### On the formation energy, minimum optical phonon frequency and maximum zone-centre phonon frequency without LO shift of crystals of space group I4/mmm

We calculated the formation energy, minimum optical phonon frequency and maximum zone-centre phonon frequency without LO shift of 14 crystals of space group I4/mmm with PBEsol, running the unnamed code, and the values are set out in the table below.

| crystal | formation energy (eV/atom) | min. optical phonon at Γ (cm⁻¹) | max. phonon at Γ, no LO shift (cm⁻¹) |
|---|---|---|---|
| Pb4Bi2O | -0.23 | -104.4 | 140 |
| HgSn2Te2Se | -0.22 | -26.3 | 142 |
| CuAgSn | 0.01 | 68.3 | 195 |
| ThRu2Pb2 | 0.19 | -27.9 | 230 |
| Nb8Au | -0.07 | 98.6 | 235 |
| LaScGe | -0.74 | 70.9 | 243 |
| LaScSi | -0.64 | 77.4 | 265 |
| ThGeS | -1.49 | 72.7 | 272 |
| ThGa2Ru2 | -0.49 | 63.5 | 284 |
| V7Mn | -0.09 | 154.5 | 300 |
| V4W3 | -0.06 | 54.9 | 313 |
| ThRh2Si2 | -1.14 | 118.3 | 415 |
| Li4AgF5 | -2.41 | -173.0 | 613 |
| AlGa2C2 | 0.79 | -64.5 | 687 |

The formation energy ranged from -2.41 eV/atom for Li4AgF5 to 0.79 eV/atom for AlGa2C2. Between the formation energy and the maximum zone-centre phonon frequency without LO shift, no clear relation could be made out for these crystals. In the table of phonon frequencies, a negative entry stood for an imaginary frequency, and such a frequency showed that the structure was not stable in this form.